### A data brief on crystals of space group Pm: volume per atom, minimum direct gap and formation energy

The table below gives the volume per atom, minimum direct gap and formation energy of 7 crystals of space group Pm, calculated with LDA in GPAW 26.7.0. The mean atomic mass is not a result of the calculations. It follows directly from the formula.

| crystal | volume per atom (Å³) | mean atomic mass (u) | minimum direct gap (eV) | formation energy (eV/atom) |
|---|---|---|---|---|
| BaCaHf2O6 | 13.74 | 63 | 3.675 | −3.64 |
| Sr4ICl7 | 24.84 | 60 | 4.056 | −2.66 |
| Hf3Ge3N8 | 13.88 | 62 | 1.532 | −0.93 |
| KNaH4N2 | 10.64 | 12 | 1.945 | −0.50 |
| Al3GaAs3P | 21.76 | 51 | 1.250 | −0.45 |
| Al3InAs3P | 22.84 | 56 | 1.224 | −0.41 |
| Ge3Sn3N8 | 13.78 | 49 | 0.890 | −0.08 |

- In most cases, a crystal whose minimum direct gap is larger has a lower formation energy.
- The trend does not hold for Sr4ICl7 and BaCaHf2O6. Although Sr4ICl7 has a larger minimum direct gap (4.056 eV versus 3.675 eV), its formation energy is higher, at −2.66 eV/atom compared with −3.64 eV/atom.
- The mean formation energy is −0.50 eV/atom among the 3 crystals that contain nitrogen and −1.79 eV/atom among those that do not.
- The formation energy ranges from −3.64 eV/atom for BaCaHf2O6 to −0.08 eV/atom for Ge3Sn3N8.

Volumes from LDA tend to be slightly smaller than measured ones, which makes the densities slightly too high.